**Computed values of band gap, density of states near the Fermi level, bulk modulus and formation energy for crystals that contain barium**

The table lists the band gap, density of states near the Fermi level, bulk modulus and formation energy of 15 crystals that contain barium, calculated with PBEsol in VASP.

| crystal | structure | band gap (eV) | DOS within 0.2 eV of the Fermi level (states/eV per atom) | bulk modulus (GPa) | formation energy (eV/atom) |
|---|---|---|---|---|---|
| BaTiSe3 | P4mm | 0.0 | 0.28 | 61.8 | -1.46 |
| Ba2ZrNbO6 | Fm-3m | 0.0 | 0.20 | 173.9 | -3.17 |
| BaHfZn2 | P4/mmm | 0.0 | 0.64 | 57.6 | -0.06 |
| Ba2Hg | I4/mmm | 0.0 | 0.97 | 17.8 | -0.42 |
| BaNbPO2 | P4/mmm | 0.0 | 0.26 | 133.0 | -1.95 |
| BaPd5 | P6/mmm | 0.0 | 0.94 | 122.5 | -0.32 |
| BaNb2PbO6 | Fm-3m | 0.0 | 0.31 | 191.4 | -2.56 |
| Ba2TiMoO6 | Fm-3m | 0.0 | 0.32 | 185.9 | -2.92 |
| Ba2RuSnO6 | Fm-3m | 0.0 | 0.46 | 162.6 | -2.03 |
| Ba2MnCrO6 | P4/mmm | 0.0 | 0.43 | 184.0 | -2.32 |
| BaPbBi2 | P4/mmm | 0.0 | 0.66 | 42.8 | -0.51 |
| BaAlSi | P-6m2 | 0.0 | 0.58 | 51.7 | -0.42 |
| BaBi3 | Cu3Au type | 0.0 | 0.56 | 45.8 | -0.54 |
| BaPbO3 | cubic perovskite | 0.0 | 0.39 | 112.3 | -1.77 |
| BaAl4 | I4/mmm | 0.0 | 0.27 | 55.7 | -0.24 |

Crystals with a higher bulk modulus tend to have a lower formation energy, though not without exception. BaHfZn2 and BaPbBi2 go against this tendency: BaHfZn2 has the higher bulk modulus of the two (57.6 GPa against 42.8 GPa), yet its formation energy, -0.06 eV/atom, is higher than that of BaPbBi2, -0.51 eV/atom.

With 191.4 GPa, BaNb2PbO6 has the highest bulk modulus of all, while the bulk modulus of Ba2Hg, 17.8 GPa, is the lowest in the table. Averaged over the 7 crystals that contain oxygen, the bulk modulus is 163.3 GPa. Over the remaining crystals it is 57.0 GPa.